Point defects in crystals that contain silicon compared by distance to the site's neighbours and gap between filled and empty levels

The distance to the site's neighbours and gap between filled and empty levels of 9 point defects in crystals that contain silicon were calculated with HISS, using the unnamed code, and are collected in the table.

<table>
<tr><th>crystal</th><th>crystal structure</th><th>defect</th><th>mean distance to neighbours (Å)</th><th>gap between filled and empty levels (eV)</th></tr>
<tr><td>HfSiO4</td><td>I4_1/amd</td><td>Pd-doped, cell of 48 atoms</td><td>1.84</td><td>3.5</td></tr>
<tr><td>SiSn6O8</td><td>F-43m</td><td>16.7% Ge</td><td>1.85</td><td>2.6</td></tr>
<tr><td>Si2N2O</td><td>Cmc2_1</td><td>Nb-doped, cell of 40 atoms</td><td>1.95</td><td>3.0</td></tr>
<tr><td>Si3N4</td><td>P6_3/m</td><td>Ir-doped, cell of 42 atoms</td><td>1.95</td><td>2.4</td></tr>
<tr><td>SiO2</td><td>Ibam</td><td>4.17% Se</td><td>2.21</td><td>6.2</td></tr>
<tr><td>CdSiP2</td><td>I-42d</td><td>Mo-doped, cell of 40 atoms</td><td>2.39</td><td>1.6</td></tr>
<tr><td>CuAgHgSiSe4</td><td>I-4</td><td>Zn-doped, cell of 32 atoms</td><td>2.54</td><td>1.5</td></tr>
<tr><td>WSi2</td><td>P6_222</td><td>5.56% Sn</td><td>2.69</td><td>0.4</td></tr>
<tr><td>Ag2SiTe3</td><td>Cmc2_1</td><td>Au-doped, cell of 36 atoms</td><td>2.75</td><td>1.6</td></tr>
</table>

The largest gap between filled and empty levels belongs to SiO2 with 4.17% Se (6.2 eV) and the smallest to WSi2 with 5.56% Sn (0.4 eV). On the whole, the gap between filled and empty levels is smaller where the distance to the site's neighbours is larger. The tendency does not hold for SiO2 with 4.17% Se and SiSn6O8 with 16.7% Ge. Although SiO2 with 4.17% Se has the larger distance to the site's neighbours of the two (2.21 Å, 1.85 Å), its gap between filled and empty levels of 6.2 eV is larger than the 2.6 eV of SiSn6O8 with 16.7% Ge.